### Table of ionisation energy, electron affinity and band gap for films with (110) faces

Below are 7 films with (110) faces. We calculated their ionisation energy, electron affinity and band gap with rSCAN, using GPAW. Structure relaxation was a separate step. It used another method, PBEsol.

```
crystal,crystal structure,film,ionisation energy (eV),electron affinity (eV),band gap (eV)
AlP(110),zinc blende,11.6 Å,6.067,4.509,1.6
GaP(110),zinc blende,7.7 Å,5.701,4.224,1.5
GaCuSe2(110),I-42d,7.9 Å,5.373,3.986,1.4
ZnSnAs2(110),I-42d,4.1 Å,5.370,4.283,1.1
SiGe(110),zinc blende,"3.9 Å, H-capped",5.196,2.771,2.4
Ge(110),Ia-3,"7.4 Å, H-capped",4.674,3.900,0.8
LiH(110),rock salt,7.0 Å,4.393,1.025,3.4
```

Of all crystals in the table, AlP(110) has the largest electron affinity (4.509 eV). LiH(110) has the smallest electron affinity (1.025 eV). Compare the electron affinity and ionisation energy columns. Mostly, where the electron affinity is larger, the ionisation energy is higher too. The trend is not strict. For ZnSnAs2(110) the electron affinity is 4.283 eV, for GaP(110) it is 4.224 eV. So ZnSnAs2(110) has the larger electron affinity. But the ionisation energy of ZnSnAs2(110) (5.370 eV) is lower than that of GaP(110) (5.701 eV).